The table below lists the volume per atom, maximum zone-centre phonon frequency without LO shift and minimum optical phonon frequency of 12 crystals of space group Pmm2 that contain oxygen, all calculated with MACE-MPA-0+D3(BJ) in MACE 0.3.16.

```
crystal    volume per atom (Å³)  max. phonon at Γ, no LO shift (cm⁻¹)  min. optical phonon at Γ (cm⁻¹)
Mg2ZrGeO6                12.981                                   738                           −89.87
ScTaPb2O6                13.872                                   725                           −75.34
BaSn2PbO6                14.219                                   655                            42.56
ZnSn3O4                  17.985                                   529                            61.92
MgSn3O4                  17.730                                   591                            69.09
HfTiPb2O6                13.627                                   703                           −57.31
ScPb2BiO6                14.879                                   616                           −71.50
Mg2ZrSiO6                12.066                                   883                          −128.29
BaTi2PbO6                12.951                                   765                           −54.47
BaTiSO2                  17.537                                   705                           −70.01
BaHf2PbO6                14.520                                   730                            28.24
BaSrTi2O6                12.524                                   770                           −56.01
```

- Crystals with a larger volume per atom tend to have a lower maximum zone-centre phonon frequency without LO shift, though the rule is not without exceptions.
- The tendency does not hold for BaHf2PbO6 and HfTiPb2O6. Here the crystal with the larger volume per atom, BaHf2PbO6 (14.520 Å³ against 13.627 Å³), has the higher maximum zone-centre phonon frequency without LO shift: 730 cm⁻¹ against 703 cm⁻¹.
- It is useful to split the table. The 3 crystals that contain tin average 16.645 Å³ in volume per atom, while the others average 13.884 Å³.

A minus sign in front of a phonon frequency in this table marks it as imaginary, and an imaginary frequency shows that this form of the structure is not stable. A word of caution is in order: the calculations do not establish that each of these crystals can be made, and some of them exist only on paper.